On the effective electron masses of crystals that contain cadmium

What follows is a table of 18 crystals that contain cadmium together with their effective electron masses. The values are not measured but calculated, using LDA as implemented in GPAW. The geometries on which these values rest were obtained earlier by relaxation with PBEsol. The mean atomic mass is listed alongside the calculated values, although it follows simply from the composition given by the formula.

```
crystal        structure  electron mass (mₑ)  mean atomic mass (u)
Zn2Cd2SeS3          P3m1                0.10                    66
Zn2CdSn3O6            Cm                0.20                    58
Ga2CdO4               Cc                0.20                    45
CdTeO4            Pmn2_1                0.24                    51
BaSrCd2As4O14         P1                0.36                    44
Zn3CdF8             C2/m                0.42                    38
BaCdAsF           P4/nmm                0.24                    86
CdTiO3               R-3                1.98                    42
CdS             wurtzite                0.11                    72
MgCd2Te2Se          P3m1                0.08                    97
MnCdSe2               Cm                0.15                    81
MgZn4CdO6             P3                0.16                    41
MgZn3Cd2S6          P31m                0.16                    53
Na6CdI8            Fm-3m                0.39                    84
Zn2CdHgTe4         P-42m                0.03                   119
ZnCdSeS             P3m1                0.09                    72
Mg2ZnCdO4           P4mm                0.25                    36
Cd6TeSe3S2          P31m                0.06                    92
```

Comparing the effective electron mass with the mean atomic mass, one finds that a larger effective electron mass goes with a lower mean atomic mass in most of the table. A departure from this tendency is seen for Na6CdI8 and MgZn4CdO6. Of the two, Na6CdI8 has the larger effective electron mass, 0.39 mₑ compared with 0.16 mₑ, whereas its mean atomic mass, 84 u, is higher than the 41 u of MgZn4CdO6. Among these crystals the effective electron mass is largest for CdTiO3, at 1.98 mₑ, and smallest for Zn2CdHgTe4, at 0.03 mₑ.